### The band gap and surface energy of films with (11-20) faces

In the table, 7 films with (11-20) faces appear with their band gap and surface energy. Each value was calculated with PBEsol in GPAW.

| crystal | crystal structure | film | band gap (eV) | surface energy (J/m²) |
|---|---|---|---|---|
| ZrHfCN(11-20) | R3m | 6.5 Å | 0.0 | 3.39 |
| W2SiC(11-20) | P-6m2 | 5.9 Å | 0.0 | 2.85 |
| YAuGe(11-20) | P6_3mc | 6.6 Å | 0.0 | 1.46 |
| K4NiPt(11-20) | R-3m | 8.0 Å | 0.0 | 0.25 |
| ZnGeN2(11-20) | P3m1 | 7.9 Å | 0.2 | 1.29 |
| GeSnSeS(11-20) | R3m | 4.0 Å | 1.1 | 0.23 |
| Zn2HgTe2Se(11-20) | P3m1 | 6.4 Å | 1.4 | 0.24 |

Reading down the column, we found the highest surface energy for ZrHfCN(11-20) (3.39 J/m²) and the lowest surface energy for GeSnSeS(11-20) (0.23 J/m²). As a rule, though not without exceptions, the crystals with the larger band gap were those with the lower surface energy. For ZnGeN2(11-20) compared with K4NiPt(11-20), the tendency was reversed. The band gap was 0.2 eV against 0.0 eV, while the surface energy was 1.29 J/m² against 0.25 J/m², so ZnGeN2(11-20) had the larger band gap and still the higher surface energy.